# A computational survey of density, formation energy and volume per atom in crystals of space group Cmmm

Using MACE at the MACE-MPA-0 level, we have calculated the density, formation energy and volume per atom of 9 crystals of space group Cmmm. The results are collected in the table below. The mean atomic mass listed in the table is obtained from the composition alone and not from the calculations.

\begin{tabular}{lrrrr}
\hline
crystal & density (g/cm³) & formation energy (eV/atom) & mean atomic mass (u) & volume per atom (Å³) \\
\hline
W3Mo & 16.9 & -0.0033 & 162 & 15.93 \\
Ba3Ni & 3.9 & 0.0567 & 118 & 50.09 \\
RuSnSe4 & 5.8 & -0.0877 & 89 & 25.61 \\
YIn3N4 & 7.5 & -0.2383 & 61 & 13.48 \\
Hf3O8 & 7.1 & -2.6477 & 60 & 14.01 \\
NbAl6Mo & 4.8 & -0.3639 & 44 & 15.09 \\
ScTaAl2O7 & 5.4 & -2.8820 & 36 & 11.02 \\
ZrTiO4 & 4.7 & -3.2916 & 34 & 11.98 \\
Si3SnO8 & 5.0 & -2.4308 & 28 & 9.14 \\
\hline
\end{tabular}

Of the crystals considered, Ba3Ni has the largest volume per atom, at 50.09 Å³, whereas Si3SnO8 has the smallest, at 9.14 Å³. A larger volume per atom is, for the most part, accompanied by a higher mean atomic mass. One exception is NbAl6Mo relative to YIn3N4. The volume per atom is 15.09 Å³ for NbAl6Mo and 13.48 Å³ for YIn3N4, but the mean atomic mass of NbAl6Mo, 44 u, is lower than the 61 u of YIn3N4. A mean volume per atom of 11.54 Å³ is obtained for the 4 crystals that contain oxygen, as opposed to 24.04 Å³ for the rest of the set.